**Films that contain carbon compared by surface energy, electron affinity and minimum direct gap**

Below are 16 films that contain carbon with their surface energy, electron affinity and minimum direct gap, all computed at the PBEsol level using Quantum ESPRESSO 7.5.

```json
[
  {"crystal": "Si3SnC4(11-20)", "crystal structure": "P3m1", "film": "8.0 Å", "surface energy (J/m²)": 2.211, "electron affinity (eV)": 4.7, "minimum direct gap (eV)": 0.4},
  {"crystal": "LaBC(100)", "crystal structure": "I4mm", "film": "8.0 Å", "surface energy (J/m²)": 0.530, "electron affinity (eV)": 1.6, "minimum direct gap (eV)": 0.4},
  {"crystal": "ZrSiC2(10-10)", "crystal structure": "P6_3mc", "film": "8.5 Å", "surface energy (J/m²)": 1.298, "electron affinity (eV)": 3.0, "minimum direct gap (eV)": 0.5},
  {"crystal": "VInC2(10-10)", "crystal structure": "P6_3mc", "film": "5.9 Å", "surface energy (J/m²)": 1.572, "electron affinity (eV)": 4.7, "minimum direct gap (eV)": 0.5},
  {"crystal": "SiSnC2(11-20)", "crystal structure": "R3m", "film": "6.6 Å", "surface energy (J/m²)": 2.034, "electron affinity (eV)": 4.6, "minimum direct gap (eV)": 0.6},
  {"crystal": "Ga4C3(11-20)", "crystal structure": "R-3m", "film": "8.4 Å", "surface energy (J/m²)": 1.508, "electron affinity (eV)": 4.2, "minimum direct gap (eV)": 0.7},
  {"crystal": "Al2CS(11-20)", "crystal structure": "P3m1", "film": "5.2 Å", "surface energy (J/m²)": 1.368, "electron affinity (eV)": 3.8, "minimum direct gap (eV)": 0.8},
  {"crystal": "Si3Ge3SnC(010)", "crystal structure": "Cm", "film": "3.8 Å", "surface energy (J/m²)": 0.893, "electron affinity (eV)": 4.3, "minimum direct gap (eV)": 0.8},
  {"crystal": "ScAlTeC(11-20)", "crystal structure": "R3m", "film": "7.6 Å", "surface energy (J/m²)": 0.736, "electron affinity (eV)": 3.5, "minimum direct gap (eV)": 0.9},
  {"crystal": "Cs4CuRhC4(11-20)", "crystal structure": "P-3m1", "film": "11.2 Å", "surface energy (J/m²)": 0.254, "electron affinity (eV)": 1.2, "minimum direct gap (eV)": 0.9},
  {"crystal": "Si2GeC(11-20)", "crystal structure": "R3m", "film": "3.5 Å", "surface energy (J/m²)": 0.892, "electron affinity (eV)": 4.2, "minimum direct gap (eV)": 1.0},
  {"crystal": "Na2PdC2(11-20)", "crystal structure": "P-3m1", "film": "4.5 Å", "surface energy (J/m²)": 0.420, "electron affinity (eV)": 1.9, "minimum direct gap (eV)": 1.3},
  {"crystal": "ZnSiCS(11-20)", "crystal structure": "R3m", "film": "6.6 Å", "surface energy (J/m²)": 0.997, "electron affinity (eV)": 3.9, "minimum direct gap (eV)": 1.4},
  {"crystal": "Li4PC2N3(110)", "crystal structure": "Amm2", "film": "6.0 Å", "surface energy (J/m²)": 0.163, "electron affinity (eV)": 1.7, "minimum direct gap (eV)": 3.0},
  {"crystal": "LiC(010)", "crystal structure": "Immm", "film": "4.8 Å", "surface energy (J/m²)": 0.854, "electron affinity (eV)": 2.6, "minimum direct gap (eV)": 3.4},
  {"crystal": "KCSN(010)", "crystal structure": "Pbcm", "film": "6.6 Å", "surface energy (J/m²)": 0.163, "electron affinity (eV)": 1.8, "minimum direct gap (eV)": 4.3}
]
```

Taken as a group, the 3 crystals that contain tin have a mean electron affinity of 4.5 eV, while the others have one of 2.9 eV. Looking across the table, surface energy and electron affinity mostly move together, a higher surface energy usually meaning a larger electron affinity. ZrSiC2(10-10) runs against this trend: its surface energy is higher than that of Si2GeC(11-20) (1.298 J/m² against 0.892 J/m²), yet its electron affinity, at 3.0 eV, is smaller than the 4.2 eV of Si2GeC(11-20).